**Density and lattice parameter a of crystals of space group P4mm**

The table lists the density and lattice parameter a of 8 crystals of space group P4mm, as calculated with rVV10 in the unnamed code. Unlike the other values, the mean atomic mass follows from the chemical formula.

| crystal | density (g/cm³) | mean atomic mass (u) | a (Å) |
|---|---|---|---|
| BaSnO2 | 6.280 | 72.0 | 4.34 |
| MgCd3Sn2O6 | 5.712 | 57.9 | 4.14 |
| MgGe2SnO4 | 4.535 | 44.0 | 3.82 |
| ZnCd3Sn2O6 | 6.150 | 61.3 | 4.13 |
| CaSnO2 | 4.401 | 47.7 | 4.02 |
| MgSnO2 | 4.012 | 43.8 | 3.90 |
| SrSnO2 | 5.573 | 59.6 | 4.21 |
| Pb2SeS | 7.523 | 131.4 | 4.33 |

Where the lattice parameter a is larger, the mean atomic mass is, as a rule, higher too. An exception is formed by BaSnO2 and Pb2SeS: the lattice parameter a of BaSnO2 (4.34 Å) is larger than that of Pb2SeS (4.33 Å), yet its mean atomic mass (72.0 u) is lower than that of Pb2SeS (131.4 u).